**Computed degree of spin polarisation near the Fermi level, formation energy and density of states near the Fermi level of crystals of space group R3m**

The following degree of spin polarisation near the Fermi level, formation energy and density of states near the Fermi level values were obtained from VASP 6.6.1 calculations with PBEsol. The set comprised 11 crystals of space group R3m. The mean atomic mass was not a result of the calculations. It followed from the chemical formula.

```
crystal     degree of spin polarisation (%)  formation energy (eV/atom)  DOS within 0.2 eV of the Fermi level (states/eV per atom)  mean atomic mass (u)
KVTe2                                    97                       -0.54                                                       0.98                    86
FeCoNi2                                  74                        0.08                                                       1.20                    58
CoCu2Ag2                                 52                        0.23                                                       0.62                    80
Al2Co2Cu3                                49                        0.04                                                       0.75                    52
HfVN2                                    46                       -1.25                                                       0.65                    64
Ni3Ag4Mo                                 35                        0.30                                                       0.98                    88
Ti2Al3Co3                                34                        0.05                                                       1.09                    44
Ti2Cr2MoN5                               29                       -1.06                                                       0.63                    37
Co3Sn2IN                                 20                        0.04                                                       0.58                    79
TaMnB4                                   14                       -0.49                                                       0.41                    47
LiMn2NiSb2                               12                        0.01                                                       0.48                    70
```

- The degree of spin polarisation near the Fermi level was highest for KVTe2 (97 %) and lowest for LiMn2NiSb2 (12 %).
- A higher degree of spin polarisation near the Fermi level mostly went together with a higher density of states near the Fermi level.
- Against the tendency, CoCu2Ag2 shows a higher degree of spin polarisation near the Fermi level than Ti2Al3Co3 (52 % vs. 34 %), while its density of states near the Fermi level is lower (0.62 states/eV per atom vs. 1.09 states/eV per atom).